### Calculated maximum gap near the Fermi level and change in volume per atom of lead-doped crystals

The table below lists the maximum gap near the Fermi level and change in volume per atom of 13 lead-doped crystals, calculated with PBEsol in GPAW 26.7.0.

```
crystal    crystal structure                                                              defect  max. gap near the Fermi level (eV)  change in volume (%)
LiH                rock salt                                          Pb-doped, cell of 54 atoms                                1.56                  6.56
AlF3                    Cmcm                                          Pb-doped, cell of 24 atoms                                4.69                  5.84
CdTe             zinc blende                                          Pb-doped, cell of 32 atoms                                0.65                  2.16
Al3InP4                P-4m2                                          Pb-doped, cell of 32 atoms                                0.87                  1.18
SiSnC2                  P3m1                                          Pb-doped, cell of 48 atoms                                0.83                  0.56
LaYAl2O6                 R32                                          Pb-doped, cell of 40 atoms                                2.09                  5.72
AlGaIn2S6                 R3                                          Pb-doped, cell of 30 atoms                                0.26                  1.45
SiGe                   P-3m1                                          Pb-doped, cell of 32 atoms                                0.26                  1.96
CaSe               rock salt                                          Pb-doped, cell of 32 atoms                                2.06                  0.97
BaZrO3      cubic perovskite                                          Pb-doped, cell of 35 atoms                                3.25                 -0.15
AlAgO2              P6_3/mmc                                          Pb-doped, cell of 32 atoms                                0.53                  6.33
NaHF2                   R-3m                                          Pb-doped, cell of 32 atoms                                4.60                  7.65
Al2AsP                   R3m  Pb-doped, −1% biaxial strain in the (0001) plane, cell of 28 atoms                                0.91                  1.74
```

Pb-doped BaZrO3 shows the smallest change in volume per atom (-0.15 %), and Pb-doped NaHF2 the largest (7.65 %). Within this table, knowing the change in volume per atom of a crystal tells one little about its maximum gap near the Fermi level.